Crystals of four elements: band gaps

Listed are 17 crystals of four elements together with their band gaps. The values were calculated in VASP with optB88-vdW. The structural parameters on which these values rest were obtained in an earlier relaxation with r2SCAN+D3(BJ). The mean atomic mass in the table is not a result of the calculations but follows directly from the chemical formula.

```
crystal             mean atomic mass (u)  band gap (eV)
NaHf2HO5 (Cm)                      51.22           2.98
Ta2WMoS8 (Cm)                      74.85           0.00
SnH9C3Cl (P2_1/m)                  14.23           4.65
Al2Ga6TeSe7 (P3m1)                 72.04           0.57
SnH9C3Br (P2_1/m)                  17.41           4.33
SnH9C3I (P2_1/m)                   20.77           3.79
TaNbMo2S8 (Pm)                     60.19           0.00
InB3AsN3 (Pmm2)                    33.02           0.41
GaIn2Se2S2 (P3m1)                  74.49           0.00
NaTi2HO5 (Cm)                      22.19           0.22
TaWMo2S8 (Imm2)                    67.76           0.00
AlB3AsN3 (Pmm2)                    22.04           0.88
La2SeCl2F2 (R-3m)                  66.53           2.60
TaMoSeS3 (P3m1)                    75.34           0.00
Zr2Hf3Se7S3 (P3m1)                 91.13           0.26
NbIr2BiS8 (Pmn2_1)                 78.57           0.00
SeC2S2N2 (Pnma)                    27.88           2.07
```

Going down the group in the series SnH9C3Cl 4.65 eV, SnH9C3Br 4.33 eV, SnH9C3I 3.79 eV, the band gap falls at each step. A tendency can be seen for the mean atomic mass to be lower in those crystals whose band gap is larger. One departure from this pattern concerns La2SeCl2F2 and NaTi2HO5. The band gap of La2SeCl2F2 is larger (2.60 eV against 0.22 eV), while its mean atomic mass is higher (66.53 u against 22.19 u). The same departure is seen for Zr2Hf3Se7S3 relative to TaNbMo2S8: with 0.26 eV against 0.00 eV, Zr2Hf3Se7S3 has the larger band gap, and yet its mean atomic mass (91.13 u) is higher than that of TaNbMo2S8 (60.19 u). The 3 crystals that contain tin have a mean band gap of 4.26 eV, against 0.71 eV for the remaining entries.